The table below gives the transverse speed of sound, Fermi velocity and longitudinal speed of sound for 18 crystals that contain zirconium. All numbers come from PBEsol calculations run in Quantum ESPRESSO 7.5.

| crystal | structure | transverse speed of sound (km/s) | mean Fermi velocity (×10⁵ m/s) | longitudinal speed of sound (km/s) |
|---|---|---|---|---|
| ZrHg3 | Cu3Au type | 1.53 | 4.00 | 3.3 |
| ZrCd3 | Cu3Au type | 2.05 | 4.01 | 4.0 |
| ZrInCu2 | Heusler | 2.53 | 6.92 | 4.9 |
| ZrZn3 | Cu3Au type | 2.65 | 4.35 | 4.9 |
| ZrZnCu2 | Heusler | 2.41 | 5.62 | 5.0 |
| ZrIr3 | Cu3Au type | 3.02 | 5.21 | 5.3 |
| ZrAlCu2 | Heusler | 2.74 | 7.21 | 5.5 |
| ZrAs | rock salt | 3.11 | 7.40 | 5.6 |
| ZrCo3 | Cu3Au type | 2.95 | 2.50 | 5.8 |
| ZrRh3 | Cu3Au type | 3.34 | 4.36 | 6.0 |
| ZrVC2 | R3m | 3.05 | 2.64 | 6.9 |
| ZrTaC2 | R-3m | 4.44 | 7.29 | 7.3 |
| Zr2PC | R-3m | 4.40 | 6.24 | 7.5 |
| Zr2PC | P4/mmm | 4.44 | 7.07 | 7.5 |
| ZrMoCN | P4/mmm | 4.69 | 5.95 | 8.2 |
| Zr2CN | R-3m | 5.08 | 8.17 | 8.4 |
| ZrNbCN | P4/mmm | 4.94 | 7.90 | 8.4 |
| ZrNbC2 | P4/mmm | 5.21 | 6.71 | 8.6 |

Most crystals with a higher transverse speed of sound also show a higher longitudinal speed of sound. This does not have to hold for every pair. One exception can be seen when ZrZn3 is compared with ZrZnCu2. ZrZn3 has the higher transverse speed of sound, 2.65 km/s against 2.41 km/s. But its longitudinal speed of sound is lower, 4.9 km/s against 5.0 km/s. I split the table into two groups. The 8 crystals that contain carbon have a mean transverse speed of sound of 4.53 km/s. For the rest, the mean is 2.63 km/s.